Calculations with PBE0@PBE, performed in GPAW, provide the band gaps of the 8 crystals of space group C222 that contain oxygen gathered in the following table. Before these calculations, the crystal structures had been relaxed with r2SCAN. The mean atomic mass listed in the table follows from the formula alone and was not computed.

```
crystal  mean atomic mass (u)  band gap (eV)
HfSi2O6                  36.7           7.48
HfSn3O8                  55.2           4.96
ZrSi2O6                  27.0           7.54
Ge2SnO6                  40.0           5.18
ZrGe2O6                  36.9           6.78
Si2GeO6                  25.0           7.43
Si2SnO6                  30.1           5.98
Si2CO6                   18.2           8.76
```

In terms of band gap, the table spans from HfSn3O8, at 4.96 eV, up to Si2CO6, at 8.76 eV. In most cases, a crystal with a higher mean atomic mass than another has a smaller band gap.

Among the departures from this tendency is HfSi2O6. Its mean atomic mass of 36.7 u exceeds the 25.0 u of Si2GeO6, whereas its band gap (7.48 eV) is larger than the 7.43 eV found for Si2GeO6. The mean band gap is 5.37 eV among the 3 crystals that contain tin and 7.60 eV among the remaining ones.